What follows is a table of 16 iron-doped crystals. The change in volume per atom, maximum atomic spin moment, distance to the site's neighbours and gap between filled and empty levels in it were calculated at the r2SCAN level with the unnamed code.

| crystal | crystal structure | defect | change in volume (%) | max. spin moment of an atom (μB) | mean distance to neighbours (Å) | gap between filled and empty levels (eV) |
|---|---|---|---|---|---|---|
| ZnSnO3 | R-3 | Fe-doped, cell of 40 atoms | -1.5 | 3.414 | 1.9691 | 0.000 |
| In6SbAs2P3 | P31m | Fe-doped, cell of 36 atoms | -1.4 | 3.452 | 2.4602 | 0.149 |
| MnF2 | P4_2/mnm | Fe-doped, cell of 24 atoms | -1.0 | 4.215 | 2.0835 | 1.259 |
| CrBO3 | R-3c | Fe-doped, cell of 40 atoms | -0.8 | 2.477 | 1.9644 | 1.566 |
| BaTiO3 | P6_3/mmc | Fe-doped, cell of 30 atoms | -0.6 | 3.415 | 1.9812 | 0.000 |
| Cs2MnTe2 | C2/c | Fe-doped, cell of 30 atoms | -0.4 | 4.350 | 2.7103 | 0.953 |
| Li2TiF6 | P4_2/mnm | Fe-doped, cell of 36 atoms | -0.3 | 3.160 | 1.8368 | 0.427 |
| GaInP2 | Pmn2_1 | Fe-doped, cell of 32 atoms | -0.2 | 3.472 | 2.3575 | 0.512 |
| Ba2CoO4 | Pnma | Fe-doped, cell of 28 atoms | -0.1 | 2.907 | 1.7750 | 0.421 |
| ZnCu2SiTe4 | I-42m | Fe-doped, cell of 32 atoms | 0.0 | 3.511 | 2.5768 | 0.000 |
| GaAlN2 | P3m1 | Fe-doped, cell of 32 atoms | 0.2 | 3.603 | 1.9560 | 1.559 |
| Ge3N4 | P6_3/m | Fe-doped, cell of 42 atoms | 0.3 | 3.070 | 1.8575 | 0.148 |
| Al3BN4 | Cmc2_1 | Fe-doped, cell of 48 atoms | 0.4 | 3.467 | 1.9333 | 1.624 |
| Li2MgMn3O8 | R-3m | Fe-doped, cell of 28 atoms | 0.4 | 3.168 | 1.9416 | 0.737 |
| LiNbO3 | R3c | Fe-doped, cell of 40 atoms | 0.6 | 3.536 | 2.1071 | 0.000 |
| HfO2 | P4_2/nmc | Fe-doped, cell of 48 atoms | 0.8 | 3.226 | 1.8053 | 1.150 |

The maximum atomic spin moment ranges from 2.477 μB for Fe-doped CrBO3 up to 4.350 μB for Fe-doped Cs2MnTe2. Looking down the columns, crystals with a larger maximum atomic spin moment usually also show a larger distance to the site's neighbours. For Fe-doped GaAlN2 and Fe-doped In6SbAs2P3, the maximum atomic spin moment is 3.603 μB and 3.452 μB, and the distance to the site's neighbours is 1.9560 Å and 2.4602 Å. Here the crystal with the larger maximum atomic spin moment has the smaller distance to the site's neighbours, against the tendency.